We calculated the maximum atomic spin moments of 10 crystals that contain tin. The method was r2SCAN, and the runs were done in VASP. The geometries were fixed in advance. They had been relaxed with PBEsol. Keep in mind that the mean atomic mass is not computed. It is fixed by the formula.

| crystal | structure | max. spin moment of an atom (μB) | mean atomic mass (u) |
|---|---|---|---|
| Fe5SnN6 | C2/m | 3.42 | 40.16 |
| FeCu2SnS4 | Fmm2 | 3.24 | 53.74 |
| Fe6Si3Ge2Sn | P3m1 | 2.04 | 56.94 |
| Ba3RuSn2O9 | P-3m1 | 1.44 | 59.63 |
| FeAg2SnS4 | Fmm2 | 3.29 | 64.82 |
| MnTl4SnF12 | R-3m | 2.77 | 67.73 |
| FeSn | P6/mmm | 2.43 | 87.28 |
| FeRu2Sn | Heusler | 3.29 | 94.17 |
| MnSn2 | I4/mcm | 2.88 | 97.45 |
| ErAuSn | half-Heusler | 2.82 | 160.98 |

In the table, Fe5SnN6 has the largest maximum atomic spin moment. That value is 3.42 μB. At the other end sits Ba3RuSn2O9, with 1.44 μB. The mean atomic mass and the maximum atomic spin moment do not track each other here. Knowing one tells you little about the other.

A word of caution. Some of these crystals exist only on paper. Calculations of this kind cannot tell whether they can be made.